# Table of band gap, density and minimum optical phonon frequency for crystals that contain nitrogen

Here are 10 crystals that contain nitrogen. The columns show band gap, density and minimum optical phonon frequency. These are calculated values. The method is WC, and the program is GPAW.

<table>
<tr><th>crystal</th><th>band gap (eV)</th><th>density (g/cm³)</th><th>min. optical phonon at Γ (cm⁻¹)</th></tr>
<tr><td>GaBN2 (R3m)</td><td>2.655</td><td>5.1</td><td>252.2</td></tr>
<tr><td>ScInN2 (P3m1)</td><td>1.438</td><td>5.3</td><td>121.8</td></tr>
<tr><td>YGa2N3 (Immm)</td><td>0.852</td><td>6.7</td><td>-194.9</td></tr>
<tr><td>NaGeNO (R3m)</td><td>0.345</td><td>3.0</td><td>47.9</td></tr>
<tr><td>Cu2CN2 (I4/mmm)</td><td>0.315</td><td>4.6</td><td>37.1</td></tr>
<tr><td>AlGaPN (R3m)</td><td>0.000</td><td>3.8</td><td>116.8</td></tr>
<tr><td>Ca2MgAsN (P4/mmm)</td><td>0.000</td><td>3.4</td><td>55.7</td></tr>
<tr><td>MgSnN2 (P3m1)</td><td>0.000</td><td>5.1</td><td>126.2</td></tr>
<tr><td>InN (wurtzite)</td><td>0.000</td><td>6.9</td><td>83.7</td></tr>
<tr><td>Ca2MgSbN (P4/mmm)</td><td>0.000</td><td>3.9</td><td>84.1</td></tr>
</table>

The top value of the minimum optical phonon frequency belongs to GaBN2: 252.2 cm⁻¹. The bottom value belongs to YGa2N3: -194.9 cm⁻¹. Sort the crystals by density. The minimum optical phonon frequency then shows no clear order.

Look at the negative entries in this table. A negative frequency here stands for an imaginary one. An imaginary frequency means the structure is not stable in this form. Keep one limit in mind. The calculations do not show which crystals can be made. Some exist only in theory.